Crystals that contain tantalum and their effective hole mass and minimum direct gap

The table lists the effective hole mass and minimum direct gap of 14 crystals that contain tantalum. All values were calculated with mBJ in VASP 6.6.1. Before these calculations, all structures were relaxed with r2SCAN.

```
crystal         structure  hole mass (mₑ)  minimum direct gap (eV)
Sr2TaInO6           Fm-3m             1.5                    5.590
LuYTa2O8               C2             2.4                    5.437
Y3Sc3Ta2O14            C2             2.2                    4.856
LiTaO3               R-3c             2.2                    4.777
YTaNbInO8              P2             2.4                    4.596
TaInO4               Cmmm             2.2                    4.051
Ta2O5                Pmm2             2.1                    3.997
ScTaPb2O6            Amm2             0.7                    3.739
LaTaPb2O6            C2/m             1.0                    3.295
TaPb2BiO6            Pmm2             1.5                    2.719
Ba2ScTaO6          P4/mmm             1.9                    2.478
TaBiO4              P-4m2             1.0                    2.357
TaIrSn       half-Heusler             0.7                    1.719
LiTa2AgSe6             R3             0.8                    1.073
```

No crystal in the table has a minimum direct gap above that of Sr2TaInO6, which is 5.590 eV. No crystal has one below that of LiTa2AgSe6, which is 1.073 eV. As a rule, a larger effective hole mass goes with a larger minimum direct gap in this table. Not every pair follows the trend. For TaInO4, the effective hole mass is 2.2 mₑ and the minimum direct gap is 4.051 eV. For Sr2TaInO6, they are 1.5 mₑ and 5.590 eV. So TaInO4 has the larger effective hole mass but the smaller minimum direct gap. The mean minimum direct gap is 4.963 eV for the 3 crystals that contain yttrium. It is 3.254 eV for the others.